For this exercise I calculated the band gap, Debye temperature, Poisson's ratio and static permittivity of 10 crystals that contain bromine with PBE, running VASP 6.6.1, and collected the results in the table below.

```json
[
  {"crystal": "Ag2BrCl", "structure": "P4/mmm", "band gap (eV)": 0.62, "elastic Debye temperature (K)": 137.0, "Poisson's ratio": 0.408, "static relative permittivity": 19.92},
  {"crystal": "AgBr", "structure": "rock salt", "band gap (eV)": 0.69, "elastic Debye temperature (K)": 135.4, "Poisson's ratio": 0.397, "static relative permittivity": 16.70},
  {"crystal": "CaCdAsBr", "structure": "Pmm2", "band gap (eV)": 1.07, "elastic Debye temperature (K)": 126.3, "Poisson's ratio": 0.358, "static relative permittivity": 9.95},
  {"crystal": "CsK3Br4", "structure": "Im-3m", "band gap (eV)": 3.81, "elastic Debye temperature (K)": 148.6, "Poisson's ratio": 0.289, "static relative permittivity": 14.72},
  {"crystal": "Ba3CaBr8", "structure": "Pm-3m", "band gap (eV)": 3.89, "elastic Debye temperature (K)": 128.2, "Poisson's ratio": 0.383, "static relative permittivity": 11.57},
  {"crystal": "Na3LiBr4", "structure": "P-43m", "band gap (eV)": 4.25, "elastic Debye temperature (K)": 124.3, "Poisson's ratio": 0.393, "static relative permittivity": 4.24},
  {"crystal": "Na3LiBr2Cl2", "structure": "Cmm2", "band gap (eV)": 4.27, "elastic Debye temperature (K)": 141.2, "Poisson's ratio": 0.399, "static relative permittivity": 4.24},
  {"crystal": "Na4Br3Cl", "structure": "Pm-3m", "band gap (eV)": 4.27, "elastic Debye temperature (K)": 227.9, "Poisson's ratio": 0.256, "static relative permittivity": 8.01},
  {"crystal": "Na4BrCl3", "structure": "Pm-3m", "band gap (eV)": 4.73, "elastic Debye temperature (K)": 271.9, "Poisson's ratio": 0.252, "static relative permittivity": 7.17},
  {"crystal": "Na6BrCl5", "structure": "Cmmm", "band gap (eV)": 4.80, "elastic Debye temperature (K)": 282.1, "Poisson's ratio": 0.253, "static relative permittivity": 6.73}
]
```

If I take only the 5 crystals that contain sodium, the mean static permittivity is 6.08. Without them it is 14.57. Crystals with a larger band gap mostly have a lower static permittivity. Among the exceptions I count Na4BrCl3 and Na3LiBr4. Here the crystal with the larger band gap, Na4BrCl3 (4.73 eV against 4.25 eV), has the higher static permittivity (7.17 against 4.24).